Here 9 films with (010) faces are set out with their minimum direct gap, electron affinity and ionisation energy. None of these figures is measured: each was computed with r2SCAN+D3(BJ) in the unnamed plane-wave code. It should be borne in mind that the atomic positions and cell shapes come from a prior relaxation with PBEsol.

```
crystal             crystal structure    film  minimum direct gap (eV)  electron affinity (eV)  ionisation energy (eV)
CaZrS3(010)                      Pnma   5.5 Å                     2.07                     4.3                    6.34
AlGa2In3As3P3(010)                 Cm  18.3 Å                     1.28                     4.0                    5.09
MgZnCdO3(010)                      Cm   6.6 Å                     1.95                     4.0                    5.89
Sc3AlN4(010)                     C2/m   7.7 Å                     0.89                     2.7                    3.54
AlGaIn2As3P(010)                   Cm  10.3 Å                     1.48                     4.2                    5.34
GeSn2N4(010)                   P2_1/m   6.6 Å                     0.72                     5.4                    6.07
RbTlTe(010)                      Pnma   7.7 Å                     1.38                     2.6                    3.97
GaInN2(010)                        Cm   6.7 Å                     1.22                     4.5                    5.67
CdSbS2Br(010)                    C2/m   7.8 Å                     2.26                     4.1                    6.32
```

Of all the crystals listed, GeSn2N4(010) has the largest electron affinity (5.4 eV) and RbTlTe(010) the smallest (2.6 eV). As a general tendency, where the ionisation energy is higher, the electron affinity is larger too. This does not hold for every pair. Although the ionisation energy of CdSbS2Br(010) (6.32 eV) is higher than that of GaInN2(010) (5.67 eV), the electron affinity of CdSbS2Br(010) is smaller: 4.1 eV against 4.5 eV.